### Crystals that contain strontium: band gap and mean nearest-neighbour distance

Below are 11 crystals that contain strontium with their band gap and mean nearest-neighbour distance. The values come from rSCAN calculations run in VASP.

```
crystal                    band gap (eV)  mean nearest-neighbour distance (Å)
Sr2Bi (I4/mmm)                     0.000                               3.4465
NaSr2AsI2 (P-6m2)                  1.272                               3.2006
SrAl2Si2 (P-3m1)                   0.000                               2.6532
SrPd2Si2 (I4/mmm)                  0.000                               2.6442
SrZrO3 (cubic perovskite)          3.865                               2.2439
SrHfO3 (cubic perovskite)          4.342                               2.2194
SrSnO3 (cubic perovskite)          2.182                               2.1986
SrNbO3 (cubic perovskite)          0.000                               2.1837
SrTiO3 (cubic perovskite)          2.217                               2.1156
BaSrRu2O6 (Imm2)                   0.000                               2.1144
SrC2 (I4/mmm)                      1.970                               1.7590
```

In the series SrTiO3 2.217 eV, SrZrO3 3.865 eV, SrHfO3 4.342 eV, only one element changes, moving down its group, and the band gap increases every time. Knowing the band gap of a crystal here says little about its mean nearest-neighbour distance. Taken as a group, the 6 crystals that contain oxygen have a mean band gap of 2.101 eV. The remaining crystals have a mean of 0.648 eV.